# Calculated surface energy and mean nearest-neighbour distance of films with (111) faces

The table lists the surface energy and mean nearest-neighbour distance of 8 films with (111) faces, calculated with r2SCAN in GPAW.

```
crystal     crystal structure    film  surface energy (J/m²)  mean nearest-neighbour distance (Å)
Rh(111)                   fcc   4.4 Å                   2.16                               2.6407
Zr(111)                   fcc  10.3 Å                   1.64                               3.0829
Cu3Au(111)         Cu3Au type   8.6 Å                   1.25                               2.5939
LuGa3(111)         Cu3Au type  12.0 Å                   1.00                               2.8736
Ga2Au(111)       antifluorite  14.0 Å                   0.77                               2.6291
Ge(111)                 Pm-3m   4.6 Å                   0.67                               2.5566
Na2S(111)        antifluorite  15.1 Å                   0.30                               2.8104
K2S(111)         antifluorite   4.3 Å                   0.20                               3.1996
```

The mean nearest-neighbour distance and the surface energy do not appear to be related in any consistent way here. In terms of surface energy, Rh(111) comes top with 2.16 J/m² and K2S(111) bottom with 0.20 J/m². Although the mean nearest-neighbour distance is nearly equal for Rh(111) and Ga2Au(111) (2.6407 Å against 2.6291 Å), their surface energy differs markedly: 2.16 J/m² against 0.77 J/m².